# Calculated maximum gap near the Fermi level and substitution energy of point defects in crystals that contain indium

Given below: maximum gap near the Fermi level and substitution energy of 19 point defects in crystals that contain indium. All values were calculated with PBE, using Quantum ESPRESSO 7.5.

\begin{tabular}{lrrrr}
\hline
crystal & crystal structure & defect & max. gap near the Fermi level (eV) & substitution energy (eV) \\
\hline
ScAl2InO6 & R3 & Sn-doped, cell of 40 atoms & 2.905 & 5.76 \\
Y2ScInN4 & I-4m2 & Al-doped, cell of 32 atoms & 1.002 & -1.75 \\
InGaZnO4 & R3m & Ti-doped, cell of 28 atoms & 1.383 & -2.46 \\
Al4GaInN6 & P3m1 & Ge-doped, cell of 36 atoms & 0.846 & 3.90 \\
YScInN3 & Imm2 & Ge-doped, cell of 30 atoms & 0.783 & 0.91 \\
GaIn3O6 & R3 & Ge-doped, cell of 40 atoms & 0.951 & 1.09 \\
Al2GaIn2N5 & R3m & S-doped, cell of 30 atoms & 0.617 & 0.61 \\
YSc2InN4 & I4/mmm & Ga-doped, cell of 32 atoms & 0.862 & 4.13 \\
GaInP2 & P-4m2 & Mg-doped, cell of 32 atoms & 0.862 & 0.09 \\
Ga3InN4 & P-43m & Zn-doped, cell of 32 atoms & 0.956 & 0.89 \\
ScAl2InN4 & Pm & O-doped, cell of 32 atoms & 1.628 & -1.45 \\
InAgS2 & I-42d & Pb-doped, cell of 32 atoms & 0.556 & 0.60 \\
Al2GaInO6 & R3 & W-doped, cell of 40 atoms & 3.119 & 2.08 \\
In2O3 & R-3c & Ge-doped, cell of 30 atoms & 0.676 & 0.85 \\
Al2In3P5 & R3m & Ge-doped, cell of 30 atoms & 0.655 & 1.69 \\
AlInCdO4 & Imma & Tl-doped, cell of 28 atoms & 0.678 & 1.50 \\
AlInCu2O4 & C2/m & Ge-doped, cell of 32 atoms & 0.369 & 4.51 \\
Al2GaInN4 & P-42m & Mg-doped, cell of 32 atoms & 2.019 & -0.24 \\
Al3GaIn2N6 & P3m1 & Ge-doped, cell of 36 atoms & 0.385 & 3.27 \\
\hline
\end{tabular}

Sn-doped ScAl2InO6 has the highest substitution energy in the table, 5.76 eV, and Ti-doped InGaZnO4 the lowest, -2.46 eV. No clear link between maximum gap near the Fermi level and substitution energy is visible here. Though Ge-doped Al4GaInN6 and Mg-doped GaInP2 differ little in maximum gap near the Fermi level (0.846 eV against 0.862 eV), their substitution energies differ clearly (3.90 eV against 0.09 eV).